## Computed change in volume per atom, distance to the site's neighbours and substitution energy across gold-doped crystals

Calculated change in volume per atom, distance to the site's neighbours and substitution energy for 9 gold-doped crystals (r2SCAN, the unnamed code).

```
crystal	crystal structure	defect	change in volume (%)	mean distance to neighbours (Å)	substitution energy (eV)
WSi2	P6_222	Au-doped, cell of 27 atoms	2.144	2.67	1.5
Al2CoCu	Cmmm	Au-doped, cell of 36 atoms	1.665	2.54	0.1
PtSn2	fluorite	Au-doped, cell of 24 atoms	1.397	2.87	1.3
SrTiO3	I4/mcm	Au-doped, cell of 40 atoms	1.347	2.04	11.5
Cu4Pd	C2/m	Au-doped, cell of 30 atoms	0.769	2.62	0.3
AlPd	CsCl type	Au-doped, cell of 32 atoms	0.713	2.69	1.1
AgPd2Sn	P4/mmm	Au-doped, cell of 32 atoms	0.646	2.87	0.6
Cu3Pd	Cu3Au type	Au-doped, cell of 32 atoms	0.587	2.62	0.1
CdSe	zinc blende	Au-doped, cell of 32 atoms	-0.727	2.59	2.5
```

Sorting by substitution energy does not put the distance to the site's neighbours in any recognisable order. All defects here are neutral, and their energies are for exchange of atoms with the pure elements.